# Fermi velocity and volume per atom of crystals of four elements

The values in the following table are the Fermi velocity and volume per atom of 15 crystals of four elements. I obtained them from WC calculations carried out in SIESTA. Mean atomic masses are taken from the formula of each crystal. They are not calculated results. These calculations say nothing about whether each crystal can be made. Some of them exist only on paper.

```
crystal   structure  mean Fermi velocity (×10⁵ m/s)  volume per atom (Å³)  mean atomic mass (u)
AuPdSiSb       P3m1                           8.539                 19.58                   113
ZrSiGeC         R3m                           5.217                 18.50                    51
CuAgPdBi      F-43m                           7.993                 17.77                   122
CuAgAuSn      F-43m                          11.244                 17.14                   122
NbSiGeC         R3m                           4.645                 16.79                    51
CuAgPdSb      F-43m                           8.500                 16.68                   100
CuAgPtSn      F-43m                           9.925                 16.15                   121
NiCuAgSn      F-43m                           8.248                 14.92                    87
CoCuAgSn      F-43m                           4.322                 14.86                    87
ZrTaSiN         R3m                           4.086                 14.48                    79
ZrVSiN          R3m                           3.215                 13.34                    46
HfNbCN        P-6m2                           6.077                 13.33                    74
NbMoCN          R3m                           5.231                 10.71                    54
TiNbCN         P3m1                           2.466                 10.62                    42
HfVCN           R3m                           4.060                 10.35                    64
```

A higher Fermi velocity mostly goes with a higher mean atomic mass in this table. ZrSiGeC has a higher Fermi velocity than ZrTaSiN (5.217 ×10⁵ m/s against 4.086 ×10⁵ m/s), yet its mean atomic mass is lower: 51 u against 79 u.

The 6 crystals that contain copper have a mean Fermi velocity of 8.372 ×10⁵ m/s. The others average 4.837 ×10⁵ m/s. No crystal here exceeds the Fermi velocity of CuAgAuSn, which is 11.244 ×10⁵ m/s, and none falls below that of TiNbCN, which is 2.466 ×10⁵ m/s.